## Crystals of space group P6_3/mcm, with calculated mean nearest-neighbour distance, density and formation energy

The data cover 8 crystals of space group P6_3/mcm. Their mean nearest-neighbour distance, density and formation energy were computed in MACE 0.3.16 at the MACE-MPA-0 level.

| crystal | mean nearest-neighbour distance (Å) | density (g/cm³) | formation energy (eV/atom) |
|---|---|---|---|
| Nb5N6 | 2.168 | 7.3 | −1.09 |
| Ti5Si3 | 2.566 | 4.3 | −0.78 |
| Ta5Si3 | 2.599 | 12.9 | −0.52 |
| Zr5SiSb3 | 2.839 | 7.4 | −0.81 |
| Zr5Sb3As | 2.855 | 7.7 | −0.85 |
| Zr5Bi3P | 2.856 | 9.3 | −0.66 |
| Zr5Bi3As | 2.900 | 9.5 | −0.59 |
| Zr5Bi3Sb | 2.965 | 9.5 | −0.44 |

Among these crystals, the formation energy is highest for Zr5Bi3Sb (−0.44 eV/atom). It is lowest for Nb5N6 (−1.09 eV/atom). The formation energy and the density tend to rise together. Where the formation energy is higher, the density is mostly higher too.

Ti5Si3 and Zr5Sb3As go against this tendency. Ti5Si3 has the higher formation energy of the two (−0.78 eV/atom against −0.85 eV/atom). Yet its density is lower (4.3 g/cm³ against 7.7 g/cm³). Consider the series Zr5Bi3P −0.66 eV/atom, Zr5Bi3As −0.59 eV/atom, Zr5Bi3Sb −0.44 eV/atom. One element moves down its group, and the formation energy rises at every step.